For 9 films that contain tellurium I calculated the ionisation energy, electron affinity and minimum direct gap with PBEsol, using GPAW 26.7.0, and collected the results below. Structures: relaxed earlier with PBE, then used as they were.

```
crystal            crystal structure    film  ionisation energy (eV)  electron affinity (eV)  minimum direct gap (eV)
BaTe(110)                  rock salt  12.5 Å                    3.89                   2.691                     1.20
GeSn2Te2Se(11-20)               P3m1   6.5 Å                    4.70                   4.055                     0.92
InCuTe2(110)                   I-42d   6.7 Å                    4.90                   4.394                     0.83
RuTe2(001)                      Pa-3  12.9 Å                    4.90                   4.600                     0.30
ZnCdTe2(11-20)                   R3m   6.8 Å                    5.32                   3.720                     1.60
HgZnTe2(11-20)                  P3m1   4.5 Å                    5.53                   3.503                     2.02
Cd2TeS(11-20)                    R3m   6.7 Å                    5.58                   4.134                     1.45
Mg3TeSeS(11-20)                 P3m1   6.4 Å                    5.69                   3.410                     2.33
MgTe(10-10)                 wurtzite  12.0 Å                    5.95                   3.627                     2.32
```

Minimum direct gap and electron affinity tend to move in opposite directions here. The crystals with a larger minimum direct gap mostly show a smaller electron affinity. Compare MgTe(10-10) and BaTe(110): MgTe(10-10) has a minimum direct gap of 2.32 eV and BaTe(110) one of 1.20 eV, so MgTe(10-10) has the larger minimum direct gap. Its electron affinity is larger, though: 3.627 eV for MgTe(10-10), 2.691 eV for BaTe(110).